# Computed change in volume per atom and distance to the site's neighbours for a set of point defects in crystals that contain iridium

Using PBEsol as implemented in the unnamed code, we computed the change in volume per atom and distance to the site's neighbours of 11 point defects in crystals that contain iridium, and the table shows them side by side.

| crystal | crystal structure | defect | change in volume (%) | mean distance to neighbours (Å) |
|---|---|---|---|---|
| Ti3In3Ir2 | P-62m | Mo-doped, cell of 24 atoms | -0.3 | 2.8729 |
| ThIr | Cmcm | Zn-doped, cell of 24 atoms | 0.8 | 3.0275 |
| IrS2 | Pnma | P-doped, cell of 48 atoms | -0.2 | 2.3382 |
| TiIr3 | Cu3Au type | V-doped, cell of 32 atoms | -0.4 | 2.6840 |
| ThGaIr | P-62m | Ru-doped, cell of 27 atoms | -0.3 | 2.8912 |
| Co3IrSi4 | R3 | 16.7% Ni | 0.5 | 2.5690 |
| Ir3S8 | R-3 | Se-doped, cell of 33 atoms | 1.1 | 2.4078 |
| IrO2 | rutile | 6.25% Se | 0.6 | 2.0216 |
| ScIrAs | P-62m | 16.7% S | -0.3 | 2.5875 |
| AgIrSi2 | Pmn2_1 | 12.5% Co | -1.1 | 2.6061 |
| TaIrO4 | Pmn2_1 | V-doped, cell of 24 atoms | -1.9 | 2.0207 |

V-doped TaIrO4 has the smallest change in volume per atom in the set, -1.9 %, while that of Se-doped Ir3S8 is the largest, at 1.1 %. There is no obvious trend linking change in volume per atom to distance to the site's neighbours among these crystals.